The table below holds the minimum direct gap, electron affinity and ionisation energy of 7 films with (001) faces that contain silicon. All values were calculated with HSE06@PBE in GPAW 26.7.0. Structural relaxation had been carried out separately, with PBEsol.

| crystal | crystal structure | film | minimum direct gap (eV) | electron affinity (eV) | ionisation energy (eV) |
|---|---|---|---|---|---|
| Al2Si2O7(001) | C2/c | 4.4 Å | 5.6 | 2.10 | 7.67 |
| ZrSiO4(001) | I4_1/a | 10.5 Å | 6.4 | 2.44 | 8.71 |
| MgSiO3(001) | C2/c | 9.8 Å | 5.0 | 2.66 | 7.53 |
| SiGe7(001) | C2/m | 8.0 Å, H-capped | 1.8 | 3.09 | 4.83 |
| Si(001) | diamond | 9.5 Å, H-capped | 2.0 | 3.51 | 5.47 |
| Si5Se2O8(001) | – | 9 Å, Se at the surface | 3.6 | 3.66 | 7.19 |
| SiO2(001) | P4_12_12 | 15.8 Å | 5.7 | 3.76 | 9.47 |

In the table, the largest minimum direct gap belongs to ZrSiO4(001) (6.4 eV) and the smallest minimum direct gap to SiGe7(001) (1.8 eV). Where the ionisation energy is higher, the minimum direct gap is mostly larger too. The tendency does not hold for SiO2(001) and ZrSiO4(001): the ionisation energy of SiO2(001) is higher (9.47 eV against 8.71 eV), but its minimum direct gap, 5.7 eV, is smaller than that of ZrSiO4(001), 6.4 eV.